Calculations with SevenNet-l3i5 in SevenNet provided the minimum optical phonon frequency, formation energy, elastic constant C12 and Poisson's ratio of the 9 crystals of space group P3m1 in the table.

| crystal | min. optical phonon at Γ (cm⁻¹) | formation energy (eV/atom) | C12 (GPa) | Poisson's ratio |
|---|---|---|---|---|
| Zn2CdHg3Te6 | 16.1 | -0.3002 | 30.1 | 0.3418 |
| Mn4Hg2TeSe5 | 16.8 | -0.2961 | 43.8 | 0.3992 |
| Zn2CdHg3S6 | 20.2 | -0.4130 | 45.6 | 0.3649 |
| Cd4SiGeO8 | 27.4 | -1.5387 | 79.9 | 0.3919 |
| Cu2AgAuSn4 | 42.4 | -0.0517 | 66.0 | 0.3941 |
| GaAuPdSn | 59.5 | -0.3461 | 79.8 | 0.4531 |
| TaNbSi3C5 | 61.1 | -0.0785 | 127.7 | 0.3360 |
| Ti2NbAs2C | 78.8 | -0.7776 | 90.5 | 0.3289 |
| YAlO3 | 130.6 | -2.9843 | 114.2 | 0.2919 |

The elastic constant C12 ranges from 30.1 GPa for Zn2CdHg3Te6 to 127.7 GPa for TaNbSi3C5. The minimum optical phonon frequency tends to increase with the elastic constant C12: crystals whose elastic constant C12 is higher mostly have a higher minimum optical phonon frequency. Although the elastic constant C12 of Cd4SiGeO8 (79.9 GPa) is higher than that of Cu2AgAuSn4 (66.0 GPa), the minimum optical phonon frequency of Cd4SiGeO8 (27.4 cm⁻¹) is lower than that of Cu2AgAuSn4 (42.4 cm⁻¹). Averaged over the 3 crystals that contain mercury, the elastic constant C12 is 39.8 GPa, while the other crystals give a mean of 93.0 GPa.